## Films with (010) faces: mean nearest-neighbour distance, surface energy and work function

Below you will find 8 films with (010) faces, each with its mean nearest-neighbour distance, surface energy and work function. These numbers were calculated, not measured: the method is WC, and the program is SIESTA.

<table>
<tr><th>crystal</th><th>crystal structure</th><th>film</th><th>mean nearest-neighbour distance (Å)</th><th>surface energy (J/m²)</th><th>work function (eV)</th></tr>
<tr><td>CsK4(010)</td><td>C2/m</td><td>7.4 Å</td><td>4.3129</td><td>0.197</td><td>0.912</td></tr>
<tr><td>CoNiSi2(010)</td><td>Pmn2_1</td><td>10.3 Å</td><td>2.2731</td><td>2.985</td><td>4.828</td></tr>
<tr><td>Cd4PbS5(010)</td><td>C2/m</td><td>5.8 Å</td><td>2.6535</td><td>0.890</td><td>4.549</td></tr>
<tr><td>NiCu2(010)</td><td>Immm</td><td>8.8 Å</td><td>2.4605</td><td>2.460</td><td>4.629</td></tr>
<tr><td>TiPdSi2(010)</td><td>P2_1/m</td><td>5.3 Å</td><td>2.4404</td><td>1.652</td><td>4.410</td></tr>
<tr><td>Pt2Si(010)</td><td>Pnma</td><td>5.5 Å</td><td>2.3897</td><td>1.948</td><td>4.970</td></tr>
<tr><td>HfWO4(010)</td><td>Pmmm</td><td>10.3 Å</td><td>1.9818</td><td>1.277</td><td>3.255</td></tr>
<tr><td>Sn2Sb2Se5(010)</td><td>Cm</td><td>8.9 Å</td><td>2.7787</td><td>0.311</td><td>4.738</td></tr>
</table>

As a general tendency, the surface energy is lower where the mean nearest-neighbour distance is larger. NiCu2(010) and HfWO4(010) go against this. With 2.4605 Å, NiCu2(010) has the larger mean nearest-neighbour distance (for HfWO4(010) it is 1.9818 Å), but the surface energy of NiCu2(010), 2.460 J/m², is higher than that of HfWO4(010), 1.277 J/m². The highest surface energy belongs to CoNiSi2(010) (2.985 J/m²), and the lowest to CsK4(010) (0.197 J/m²).